**Crystals of three elements and their volume per atom and Young's modulus**

Below are volume per atom and Young's modulus of 8 crystals of three elements, calculated with rigid-ion Morse using LAMMPS.

```
crystal   structure  volume per atom (Å³)  Young's modulus (GPa)
Sc2Ti2O7      Fd-3m                  11.1                 208.60
LiScO2        P-6m2                  11.5                 139.76
MnZn5O6        P3m1                  12.0                  94.14
GeSn3O8        P2/m                  11.3                 313.63
CaZn3O4       P-43m                  13.1                  56.22
MgCo2O3        P3m1                  12.0                  88.60
ZrNiO3          R-3                  11.8                 171.43
SiGeO4         Pmmm                   8.9                 391.88
```

As a rule, the entries with a larger volume per atom are those with a lower Young's modulus. GeSn3O8 and Sc2Ti2O7 go against this: GeSn3O8 has the larger volume per atom of the two (11.3 Å³ against 11.1 Å³), yet its Young's modulus is higher, 313.63 GPa against 208.60 GPa. At the top of the range in Young's modulus stands SiGeO4 with 391.88 GPa. At the bottom stands CaZn3O4 with 56.22 GPa.